## Debye temperature and bulk modulus in a set of crystals of space group Cm

For 14 crystals of space group Cm, the table lists the Debye temperature and bulk modulus as computed with PET-OMAD-S. I ran all calculations in UPET.

| crystal | elastic Debye temperature (K) | bulk modulus (GPa) |
|---|---|---|
| Sc5InN6 | 566.3 | 158.97 |
| Al2In3SbP4 | 306.7 | 64.07 |
| Zr2WMoN4 | 607.3 | 282.21 |
| Y2Sc4InN7 | 673.5 | 182.64 |
| ZnCdHgTe3 | 161.4 | 42.88 |
| Sc4GaInN6 | 678.5 | 196.65 |
| Si4Ge5Sn | 346.6 | 69.96 |
| YSc2AlGaIn3N8 | 574.7 | 183.81 |
| Si3Ge7C2 | 417.2 | 92.00 |
| Cu2HgPbSeS3 | 199.8 | 62.72 |
| HfSiC2 | 320.4 | 161.94 |
| GaIn3Te3Se | 182.7 | 46.40 |
| Si3GeSn3 | 268.1 | 58.60 |
| W5Mo2C7 | 634.6 | 354.76 |

Of all entries, Sc4GaInN6 has the highest Debye temperature (678.5 K) and ZnCdHgTe3 the lowest (161.4 K). Crystals with a higher bulk modulus tend to have a higher Debye temperature as well. An exception: Zr2WMoN4 has a higher bulk modulus than Y2Sc4InN7 (282.21 GPa against 182.64 GPa), yet its Debye temperature of 607.3 K is lower than the 673.5 K of Y2Sc4InN7. HfSiC2 is a further exception: its bulk modulus is higher than that of Si3Ge7C2 (161.94 GPa against 92.00 GPa), yet its Debye temperature is lower than that of Si3Ge7C2 (320.4 K against 417.2 K). A nearly identical bulk modulus (158.97 GPa for Sc5InN6, 161.94 GPa for HfSiC2) does not imply a similar Debye temperature: the values are 566.3 K and 320.4 K. I stress that calculations of this kind cannot tell whether every crystal here can be synthesised. Some are known only on paper.